Crystals that contain oxygen: calculated effective electron mass, minimum direct gap, formation energy and volume per atom

Table 1 gives calculated values of effective electron mass, minimum direct gap, formation energy and volume per atom for 9 crystals that contain oxygen. The calculations used PW91 and were run in SIESTA.

| crystal | structure | electron mass (mₑ) | minimum direct gap (eV) | formation energy (eV/atom) | volume per atom (Å³) |
|---|---|---|---|---|---|
| SrCaHf2O6 | P4/mmm | 0.49 | 3.71 | -3.4416 | 14.0 |
| Sr2HfSnO6 | I4/m | 0.38 | 3.64 | -2.8775 | 14.0 |
| GeC2O6 | C222 | 0.74 | 3.62 | -0.8289 | 10.8 |
| LuTaO4 | P2_1 | 1.74 | 3.23 | -3.3652 | 11.9 |
| TaNbAg2O6 | R3 | 0.68 | 1.94 | -2.0290 | 12.5 |
| ScAgPt3O8 | R3m | 1.42 | 1.11 | -1.0620 | 12.9 |
| Ba2TiPbO6 | Fm-3m | 0.35 | 1.01 | -2.4895 | 14.8 |
| Mg2Zn2CdO5 | R3m | 0.20 | 0.86 | -1.8552 | 13.2 |
| CdSn3O4 | Cm | 0.44 | 0.50 | -1.0601 | 17.6 |

Where the volume per atom is larger, the effective electron mass is usually smaller. One exception concerns CdSn3O4 and Mg2Zn2CdO5. Of the two, CdSn3O4 has the larger volume per atom, at 17.6 Å³ compared with 13.2 Å³. Its effective electron mass of 0.44 mₑ is nevertheless larger than the 0.20 mₑ found for Mg2Zn2CdO5. CdSn3O4 shows the largest volume per atom in the table, with 17.6 Å³. GeC2O6 lies at the other end, with 10.8 Å³.